The following table holds the formation energy, volume per atom, band gap and density of 10 crystals of space group P2/m. Each value was obtained from an r2SCAN calculation in VASP.

```
crystal      formation energy (eV/atom)  volume per atom (Å³)  band gap (eV)  density (g/cm³)
TiRe7                             0.026                 14.84           0.00             18.9
Nb2NiPt                          -0.390                 15.22           0.00             12.0
TaNbAs4                          -0.579                 18.14           0.00              8.8
Lu4Sb2AsP                        -1.447                 24.92           0.00              8.7
VW2MoSi8                         -0.369                 13.22           0.00              7.7
YAl2InN4                         -1.051                 10.90           1.97              6.0
ScInCu2O4                        -1.967                 13.33           1.66              5.5
YSc4InN6                         -1.770                 12.20           0.92              5.3
CsKPtC2                          -0.202                 26.94           0.78              4.8
Zr3HfSn4S16                      -1.089                 23.81           0.70              4.2
```

Where the band gap is larger, the density is usually lower. YAl2InN4 and Zr3HfSn4S16 form an exception. The band gap of YAl2InN4 (1.97 eV) is larger than that of Zr3HfSn4S16 (0.70 eV). Even so, the density of YAl2InN4 (6.0 g/cm³) is higher than that of Zr3HfSn4S16 (4.2 g/cm³).

A further exception appears when ScInCu2O4 is compared with CsKPtC2. Here ScInCu2O4 shows the larger band gap (1.66 eV against 0.78 eV). Yet its density of 5.5 g/cm³ is higher than the 4.8 g/cm³ found for CsKPtC2. For the 3 crystals that contain indium, the mean band gap is 1.52 eV. It is 0.21 eV for all other crystals. Whether each of these crystals can actually be made is not settled by such calculations. Some are known only on paper.